Calculated with r2SCAN in the unnamed code, the density, band gap and volume per atom of 7 crystals of the ReO3 type are listed here. Unlike the other columns, mean atomic mass is taken from the formula, not calculated.

```json
[
  {"crystal": "ScCl3", "density (g/cm³)": 2.06, "band gap (eV)": 3.05, "volume per atom (Å³)": 30.56, "mean atomic mass (u)": 37.83},
  {"crystal": "MnCl3", "density (g/cm³)": 2.52, "band gap (eV)": 0.00, "volume per atom (Å³)": 26.61, "mean atomic mass (u)": 40.32},
  {"crystal": "Cu3N", "density (g/cm³)": 6.25, "band gap (eV)": 0.23, "volume per atom (Å³)": 13.60, "mean atomic mass (u)": 51.16},
  {"crystal": "TaF3", "density (g/cm³)": 5.67, "band gap (eV)": 0.00, "volume per atom (Å³)": 17.41, "mean atomic mass (u)": 59.49},
  {"crystal": "BiF3", "density (g/cm³)": 4.76, "band gap (eV)": 3.55, "volume per atom (Å³)": 23.18, "mean atomic mass (u)": 66.49},
  {"crystal": "MnBr3", "density (g/cm³)": 3.71, "band gap (eV)": 0.00, "volume per atom (Å³)": 32.98, "mean atomic mass (u)": 73.66},
  {"crystal": "FeBr3", "density (g/cm³)": 3.71, "band gap (eV)": 0.00, "volume per atom (Å³)": 33.06, "mean atomic mass (u)": 73.89}
]
```

The density is highest for Cu3N and lowest for ScCl3. Density and volume per atom tend to move in opposite directions in this table. The tendency fails for FeBr3 and ScCl3: density 3.71 g/cm³ against 2.06 g/cm³, volume per atom 33.06 Å³ against 30.56 Å³. The crystal with the higher density, FeBr3, has the larger volume per atom. FeBr3 has the larger volume per atom but is still the denser of the two, because its atoms are heavier on average: 73.89 u against 37.83 u for ScCl3.